Each row gives Fermi velocity, density of states near the Fermi level and mean nearest-neighbour distance for one of 13 crystals of space group P4/mmm that contain tantalum. The numbers were calculated with TPSS, using VASP.

```
crystal  mean Fermi velocity (×10⁵ m/s)  DOS within 0.2 eV of the Fermi level (states/eV per atom)  mean nearest-neighbour distance (Å)
TiTa                              3.540                                                       1.53                                2.778
ZrTa                              4.239                                                       1.52                                2.903
HfTa                              4.435                                                       1.34                                2.921
TaNb                              5.508                                                       1.17                                2.761
TaCo2Ir                           3.242                                                       0.72                                2.626
HfTaGe2                           5.138                                                       0.49                                2.643
TaRh2Ir                           5.667                                                       0.45                                2.740
TiTaCN                            7.950                                                       0.35                                2.182
TaNbC2                            8.564                                                       0.34                                2.245
HfTaB2                            7.709                                                       0.32                                2.342
TiTaC2                            6.941                                                       0.30                                2.201
ZrTaC2                            7.569                                                       0.28                                2.285
HfTaC2                            8.068                                                       0.27                                2.270
```

On the whole, the density of states near the Fermi level is higher in crystals whose mean nearest-neighbour distance is larger. An example against the trend: ZrTaC2 has a mean nearest-neighbour distance of 2.285 Å, TiTaCN one of 2.182 Å. The density of states near the Fermi level of ZrTaC2 is 0.28 states/eV per atom, which is lower than 0.35 states/eV per atom for TiTaCN. The mean nearest-neighbour distance goes up and down along TiTaC2 2.201 Å, ZrTaC2 2.285 Å, HfTaC2 2.270 Å.